Every value in the table below is a calculated one: VASP was used with PBE to obtain the product of resistivity and mean free path and maximum zone-centre phonon frequency without LO shift of 13 crystals of space group P4/mmm.

```
crystal	resistivity × mean free path (×10⁻¹⁶ Ω m²)	max. phonon at Γ, no LO shift (cm⁻¹)
In3Ag	9.8	109.73
In3Cu	8.8	120.14
TaNb	4.7	182.77
CoPt	6.2	207.30
MnPd	10.9	208.48
MnPt	11.7	209.36
TaCo2Rh	10.0	246.93
ZnNi	10.0	248.92
Fe2CoNi	6.9	249.44
TaAlCo2	8.6	334.82
NbAlCo2	8.3	336.07
Al2Ir	11.8	367.64
TiVC2	9.6	671.69
```

In this table the maximum zone-centre phonon frequency without LO shift and the product of resistivity and mean free path show no clear relation to each other. Although the maximum zone-centre phonon frequency without LO shift is almost equal for TaCo2Rh (246.93 cm⁻¹) and Fe2CoNi (249.44 cm⁻¹), their product of resistivity and mean free path differs clearly, 10.0 ×10⁻¹⁶ Ω m² against 6.9 ×10⁻¹⁶ Ω m². Al2Ir stands out with the largest product of resistivity and mean free path in the table (11.8 ×10⁻¹⁶ Ω m²), while the smallest product of resistivity and mean free path belongs to TaNb (4.7 ×10⁻¹⁶ Ω m²).